The table lists the maximum atomic spin moment and density of states near the Fermi level of 10 crystals that contain chromium, calculated with optB86b-vdW in VASP 6.6.1. All calculations use structures previously relaxed with PBEsol.

| crystal | structure | max. spin moment of an atom (μB) | DOS within 0.2 eV of the Fermi level (states/eV per atom) |
|---|---|---|---|
| Hf3CrN4 | C2/m | 1.0 | 0.2 |
| Ti3CrN4 | C2/m | 1.5 | 0.4 |
| CrAlCo2 | Heusler | 1.5 | 1.0 |
| Ti2CrN3 | Immm | 2.0 | 0.4 |
| Nb3CrN4 | C2/m | 2.2 | 0.5 |
| TiCrN2 | P4/mmm | 2.3 | 0.4 |
| ZrCr2N3 | P-3m1 | 2.4 | 0.4 |
| ThCr2Ge2 | I4/mmm | 2.5 | 0.7 |
| Nb4CrN5 | I4/mmm | 2.6 | 0.5 |
| Cr2Se3 | R-3 | 3.0 | 0.2 |

No trend linking density of states near the Fermi level to maximum atomic spin moment is evident in the data.